**Maximum atomic spin moment and density of states near the Fermi level of selected point defects in crystals that contain nickel**

The table lists the maximum atomic spin moment and density of states near the Fermi level of 15 point defects in crystals that contain nickel, calculated at the PBE level with VASP.

| crystal | crystal structure | defect | max. spin moment of an atom (μB) | DOS within 0.4 eV of the Fermi level (states/eV per atom) |
|---|---|---|---|---|
| Ni7Pt | Fm-3m | Pd-doped, cell of 32 atoms | 0.77 | 1.55 |
| CoNiPd2 | P4/mmm | 25% Cu | 2.02 | 1.31 |
| MnCoNi6 | P4/mmm | Mn-on-Co antisite, cell of 32 atoms | 3.38 | 1.14 |
| Fe2Ni | CdI2 type | Zn-doped, cell of 27 atoms | 2.58 | 1.12 |
| FeCo6Ni5 | P3m1 | 20% Pd | 2.54 | 1.04 |
| FeNi3 | I4/mmm | Ga-doped, cell of 32 atoms | 2.82 | 1.01 |
| Fe4CoNi3 | Cmmm | Ni vacancy (next to 2 Co, 8 Fe and 2 Ni), cell of 31 atoms | 2.69 | 0.95 |
| Fe2Ni2CuAu | Pm | Au vacancy, cell of 35 atoms | 2.74 | 0.91 |
| Fe3CoNi3Pt5 | P2/m | Ni vacancy (next to 1 Co, 4 Fe and 7 Pt), cell of 23 atoms | 3.16 | 0.89 |
| MnNi3 | Cu3Au type | C interstitial, cell of 33 atoms | 3.32 | 0.88 |
| Fe3CoNi8 | Cmmm | Ni vacancy (site 1 of 3), cell of 23 atoms | 2.91 | 0.86 |
| MnFe2Ni9 | Cmmm | Cu-doped, cell of 24 atoms | 3.38 | 0.82 |
| Mn3NiTe4 | P2/m | 25% Sb | 3.66 | 0.70 |
| Ni3Si | Cu3Au type | 8.33% Co | 0.51 | 0.63 |
| BaNiS2 | P4/nmm | 25% Al | 0.71 | 0.46 |

No consistent trend connects the density of states near the Fermi level with the maximum atomic spin moment in the present data.